# Table of volume per atom and density: crystals that contain lithium

This table covers 10 crystals that contain lithium. Their volume per atom and density come from PBE calculations run in VASP.

\begin{tabular}{lrrr}
\hline
crystal & structure & volume per atom (Å³) & density (g/cm³) \\
\hline
Li2Sn & antifluorite & 23.14 & 3.17 \\
BaLi2S2 & P-3m1 & 23.07 & 3.10 \\
Li2Y & I4/mmm & 22.38 & 2.54 \\
Li4Al2Mo & P4/mmm & 19.86 & 2.12 \\
LiS3 & Pm-3n & 15.73 & 2.72 \\
LiMo & WC type & 15.33 & 5.57 \\
Li4BrF3 & Pmm2 & 12.79 & 2.67 \\
Li2ClF & R-3m & 12.18 & 2.33 \\
CaLiF3 & cubic perovskite & 10.61 & 3.26 \\
Li2AlH5 & P3m1 & 8.35 & 1.14 \\
\hline
\end{tabular}

The volume per atom does not follow the density in any clear way here. Dividing the mean atomic mass by the volume per atom gives the density. In u and Å³, a factor of 1.6605 yields g/cm³. LiMo has the highest density, 5.57 g/cm³, while Li2AlH5 has the lowest, 1.14 g/cm³.